Here we present band gap and mean nearest-neighbour distance for 12 films that contain phosphorus, all calculated with PBE in GPAW 26.7.0.

| crystal | crystal structure | film | band gap (eV) | mean nearest-neighbour distance (Å) |
|---|---|---|---|---|
| In4SbAsP2(11-20) | – | 9 Å, As at the surface | 0.83 | 2.6274 |
| ScAl2P3(11-20) | P-6m2 | 7.3 Å | 0.00 | 2.4313 |
| InP(110) | zinc blende | 4.2 Å | 1.82 | 2.5072 |
| NbP(100) | I4_1md | 6.7 Å | 0.00 | 2.4594 |
| In2AsP(001) | P2_13 | 3.7 Å | 1.78 | 2.5456 |
| AlP(110) | zinc blende | 3.9 Å | 2.29 | 2.3030 |
| Mo2AsP(010) | Pmc2_1 | 12.8 Å | 0.00 | 2.4391 |
| TaNbP2(100) | Imm2 | 8.3 Å | 0.00 | 2.4778 |
| In2SbP(11-20) | R3m | 6.7 Å | 0.43 | 2.6383 |
| BaPSe3(010) | P2_1/c | 4.1 Å | 0.00 | 2.4419 |
| Al5AsP4(100) | I-4 | 17.6 Å | 0.58 | 2.3749 |
| Ga2AsP(11-20) | R3m | 5.9 Å | 0.44 | 2.4104 |

Among these crystals, In2SbP(11-20) has the largest mean nearest-neighbour distance (2.6383 Å) and AlP(110) the smallest (2.3030 Å). Here the band gap and the mean nearest-neighbour distance appear largely unrelated.